For 9 crystals of space group Cm that contain phosphorus, the minimum optical phonon frequency, volume per atom and shear modulus were calculated in UPET at the PET-MAD-S 1.6 level and are listed in the table.

| crystal | min. optical phonon at Γ (cm⁻¹) | volume per atom (Å³) | shear modulus (GPa) |
|---|---|---|---|
| WMoAsP3 | 151 | 15.38 | 111.13 |
| AlInBP3 | 104 | 18.64 | 56.62 |
| Al7AsP6 | 92 | 20.84 | 46.63 |
| Al3Ga2AsP4 | 92 | 20.85 | 46.64 |
| Al4Ga3As6P | 70 | 22.50 | 40.97 |
| Al2In4SbP5 | 35 | 25.23 | 31.36 |
| Al3GaSb3P | 51 | 26.90 | 31.49 |
| AlGa4Sb4P | 56 | 27.07 | 32.77 |
| In3SbAsP | 49 | 29.43 | 24.17 |

The largest volume per atom in the table belongs to In3SbAsP (29.43 Å³), the smallest to WMoAsP3 (15.38 Å³). The volume per atom and the shear modulus tend to move in opposite directions: where the volume per atom is larger, the shear modulus is usually lower. An exception appears with AlGa4Sb4P, whose volume per atom of 27.07 Å³ exceeds that of Al2In4SbP5 (25.23 Å³). Its shear modulus, 32.77 GPa, is nevertheless higher than that of Al2In4SbP5, 31.36 GPa. Among the 4 crystals that contain antimony, the volume per atom averages 27.16 Å³. The other crystals average 19.64 Å³.